Computed transverse speed of sound, volume per atom and elastic constant C33 of crystals that contain iodine

The following transverse speed of sound, volume per atom and elastic constant C33 of 10 crystals that contain iodine were calculated with the unnamed code at the PBEsol level.

| crystal | structure | transverse speed of sound (km/s) | volume per atom (Å³) | C33 (GPa) |
|---|---|---|---|---|
| MgZr2IN3 | P4/mmm | 3.12 | 15.17 | 141 |
| LaI | NiAs type | 2.25 | 31.30 | 93 |
| Th2BiIO2 | P4mm | 2.15 | 21.98 | 69 |
| LaSc2S4I | P4/mmm | 2.07 | 29.74 | 72 |
| ScI3O9 | P6_3 | 1.93 | 15.29 | 29 |
| RbLuAsI | R3m | 1.67 | 32.87 | 48 |
| K3I2Cl | P-3m1 | 1.56 | 38.42 | 20 |
| K2Na3I5 | I4/mmm | 1.45 | 37.17 | 34 |
| Cs4ZrHfI12 | R-3m | 1.09 | 42.59 | 21 |
| Na3CrI6 | P-31c | 1.07 | 35.43 | 19 |

The elastic constant C33 ranges from 19 GPa for Na3CrI6 to 141 GPa for MgZr2IN3. The elastic constant C33 tends to follow the transverse speed of sound: a higher transverse speed of sound usually comes with a higher elastic constant C33. The tendency does not hold for Th2BiIO2 and LaSc2S4I. With a higher transverse speed of sound (2.15 km/s against 2.07 km/s), Th2BiIO2 still has a lower elastic constant C33 (69 GPa against 72 GPa).